**Elastic constant C33, shear modulus and formation energy of crystals that contain tantalum**

Values of elastic constant C33, shear modulus and formation energy for 7 crystals that contain tantalum are given below. They were calculated with GPAW at the r2SCAN level.

| crystal | C33 (GPa) | shear modulus (GPa) | formation energy (eV/atom) |
|---|---|---|---|
| HfTaC2 (P4/mmm) | 633.7 | 217.71 | -0.951 |
| TaP (WC type) | 443.3 | 130.95 | -1.024 |
| ZrTaC2 (P4/mmm) | 605.0 | 205.25 | -0.906 |
| TaTe4 (P4/mcc) | 101.5 | 23.88 | -0.287 |
| TaSe4 (P4/mcc) | 145.9 | 39.62 | -0.559 |
| HfTaGe2 (P4/mmm) | 344.0 | 68.76 | -0.299 |
| HfTaSi2 (P4/mmm) | 348.2 | 66.71 | -0.317 |

Where the elastic constant C33 is higher, the shear modulus is mostly higher too. An exception: HfTaSi2 has a higher elastic constant C33 than HfTaGe2 (348.2 GPa against 344.0 GPa), yet its shear modulus of 66.71 GPa is lower than the 68.76 GPa of HfTaGe2. HfTaC2 and TaTe4 mark the two ends of the shear modulus range. The value is 217.71 GPa for HfTaC2 and 23.88 GPa for TaTe4.